This table lists 16 crystals of space group R3. For each one it gives the density and volume per atom. All values were calculated with PBEsol in VASP.

\begin{tabular}{lrr}
\hline
crystal & density (g/cm³) & volume per atom (Å³) \\
\hline
InAu4Bi & 15.3 & 20.148 \\
Ta3MoO6 & 11.0 & 11.139 \\
LiAgIr2O6 & 9.4 & 10.562 \\
Co4SiGe3 & 8.6 & 11.632 \\
Fe3RuC4 & 7.5 & 8.743 \\
CsLiBi2O6 & 7.3 & 14.823 \\
NaTaNbAgO6 & 6.4 & 13.006 \\
Al3Ga3WO12 & 6.1 & 9.563 \\
TiCu2SnO6 & 6.1 & 10.661 \\
ZnCd5Te6 & 5.8 & 33.093 \\
Sc2GaInSe6 & 5.3 & 23.602 \\
FeCo2NiS6 & 5.2 & 13.560 \\
MgTi2NiO6 & 4.6 & 9.997 \\
Na3LiNb4O12 & 4.6 & 11.665 \\
Li2WGeS6 & 4.1 & 18.808 \\
Mg2VBO6 & 3.6 & 9.482 \\
\hline
\end{tabular}

The density doesn't tell you much about the volume per atom here. They aren't related in any clear way. Here is the rule. Divide the mean atomic mass by the volume per atom. With u and Å³, multiply the result by 1.6605. That gives the density in g/cm³.